## Data on crystals that contain aluminium: mean nearest-neighbour distance and bulk modulus

This table collects the calculated mean nearest-neighbour distance and bulk modulus of 16 crystals that contain aluminium. All values come from PBE calculations carried out in VASP.

```
crystal             mean nearest-neighbour distance (Å)  bulk modulus (GPa)
AlRh (P3m1)                                       2.502               143.8
GaAlSb2 (C2/m)                                    2.861                53.5
AlGaSbP (Pm)                                      2.466                58.1
K2NaAlAs2 (Ibam)                                  2.894                21.8
Al4Sb3As (P-4m2)                                  2.630                53.1
Y2ScAlN4 (P2/m)                                   2.265               175.1
Al2Ga2Sb2AsP (Pm)                                 2.495                55.8
La2AlBiO6 (R-3)                                   2.084               119.5
ScAl2GaO6 (P-3m1)                                 1.920               196.0
AlGaIn2Sb4 (Cm)                                   2.740                41.3
Al2In2Sb2AsP (Pm)                                 2.537                50.1
HfAl2SnO6 (P4/mmm)                                1.993               194.6
AlCl3 (R-3c)                                      2.360                36.4
Al2Ga2SbAs3 (R3m)                                 2.507                57.5
AlGaPN (P222_1)                                   2.085               111.2
AlGa3P4 (P-4m2)                                   2.382                78.4
```

Where the bulk modulus is higher, the mean nearest-neighbour distance is generally smaller. Compare Al2Ga2SbAs3 with AlCl3: the bulk modulus is 57.5 GPa for Al2Ga2SbAs3 and 36.4 GPa for AlCl3, so higher for Al2Ga2SbAs3, whereas the mean nearest-neighbour distance of Al2Ga2SbAs3, 2.507 Å, is larger than that of AlCl3, 2.360 Å. Averaged over the 3 crystals that contain oxygen, the bulk modulus is 170.0 GPa. For the others the mean is 72.0 GPa.